## Basal-plane Drude plasma energies across crystals of two elements

For this table we took 8 crystals of two elements and ran PBE calculations in FLEUR to get their basal-plane Drude plasma energies. All the crystal structures had been relaxed beforehand with PBEsol, and those were the structures the calculations used. The mean atomic mass column came from the formulas, not from the calculations.

```
crystal        mean atomic mass (u)  basal-plane Drude plasma energy (eV)
TiH2 (I4/mmm)                 16.63                                  3.12
ZrH2 (I4/mmm)                 31.08                                  3.70
LiAg (P4/mmm)                 57.41                                  7.67
HfH2 (I4/mmm)                 60.17                                  4.02
NiCu (R-3m)                   61.12                                  5.89
RhRu (R-3m)                  101.99                                  9.59
CuPt (R-3m)                  129.31                                  7.96
AuPt (P4/mmm)                196.03                                  7.16
```

- For basal-plane Drude plasma energy, the range ran from 3.12 eV for TiH2 up to 9.59 eV for RhRu.
- On the whole, basal-plane Drude plasma energy and mean atomic mass moved together here. Where the basal-plane Drude plasma energy was higher, the mean atomic mass was mostly higher.
- Take LiAg and NiCu. LiAg had a higher basal-plane Drude plasma energy (7.67 eV vs. 5.89 eV) but a lower mean atomic mass (57.41 u vs. 61.12 u), which went against the trend.
- We grouped together the 3 crystals that contain hydrogen. Their basal-plane Drude plasma energy averaged 3.61 eV, while the other crystals averaged 7.65 eV.